# Calculated band gap and lattice parameter c of crystals of space group Cc that contain sulfur

Each of the 17 crystals of space group Cc that contain sulfur below was calculated with r2SCAN in the unnamed code, and the table gives the resulting band gap and lattice parameter c.

```
crystal      band gap (eV)  c (Å)
CdAg2SnTe3S            0.2   8.93
InCuSeS                0.2   6.96
MgAg2SnTe3S            0.4   8.92
Cu2GeS3                0.4   6.44
GaCdCuS3               0.7   6.75
GaCuTeS                0.9   6.85
Sb2TeSeS               1.3   8.00
AgHgAsS3               1.5   7.85
GaInTeS2               2.1   7.23
Ga2TeSeS               2.3   7.22
Ga2S3                  2.3   7.06
AlGaTeS2               2.4   7.16
Li2GeS3                2.9   6.42
Al2TeSeS               3.0   7.20
Mg2CdS3                3.1   7.02
Al2S3                  3.5   7.04
Ca2MgS3                4.0   7.32
```

InCuSeS and Al2S3 have nearly the same lattice parameter c, 6.96 Å and 7.04 Å, yet their band gaps clearly differ: 0.2 eV and 3.5 eV. Knowing the lattice parameter c of a crystal in this set says little about its band gap. The 4 crystals that contain copper have a mean band gap of 0.6 eV, the others one of 2.2 eV.